We calculate the minimum optical phonon frequency, elastic constant C13 and bulk modulus of 18 crystals that contain titanium with SevenNet-l3i5 in SevenNet, and the following table reports the results.

```
crystal       structure  min. optical phonon at Γ (cm⁻¹)  C13 (GPa)  bulk modulus (GPa)
Ti2SnPb3O9        P-3m1                              -87         65               121.1
ZrHfTiN3           P3m1                              110        190               255.4
TiMoN2            P-3m1                             -146        161               268.1
Ti3NbCo8            R3m                               49        134               184.1
Ti3V3Al2C4        P-3m1                               50         90               149.7
Ba2SrTi3O9        P-3m1                             -202         92               163.3
TiNb5N6           P-3m1                               61        266               279.8
Zr3Ti3In2C2       P-4m2                               90         80               139.4
Zr2HfTi2N5         R-3m                               79        175               243.0
Ti6BiSb           P-6m2                               74        102               114.1
TiNb2N3           P-3m1                               94        241               273.7
Ti2Al5Co2Rh5       P4mm                               50        190               202.4
NaLaTiO4           I4mm                               63        112               135.2
Ti3NbN4          P4/mmm                              111        185               296.1
HfTiMn2O6            R3                              130         96               151.4
Hf2TiN2O         I4/mmm                               98        157               244.5
Ti6VSiC4          P-6m2                               60        105               175.2
Ti2Ta4C3N3        P-62m                              119        143               286.2
```

As a rule, though not without exception, the crystals with the higher elastic constant C13 also show the higher bulk modulus. One exception concerns Ti2Al5Co2Rh5 and Ti2Ta4C3N3: Ti2Al5Co2Rh5 has the higher elastic constant C13, 190 GPa compared with 143 GPa, but its bulk modulus, 202.4 GPa, is lower than the 286.2 GPa of Ti2Ta4C3N3. A comparison of NaLaTiO4 with Ba2SrTi3O9 gives one more exception. The elastic constant C13 is higher for NaLaTiO4 (112 GPa) than for Ba2SrTi3O9 (92 GPa), but the bulk modulus is lower for NaLaTiO4 (135.2 GPa) than for Ba2SrTi3O9 (163.3 GPa). A minus sign in front of a phonon frequency marks it as imaginary. The structure that yields it does not remain stable in this form.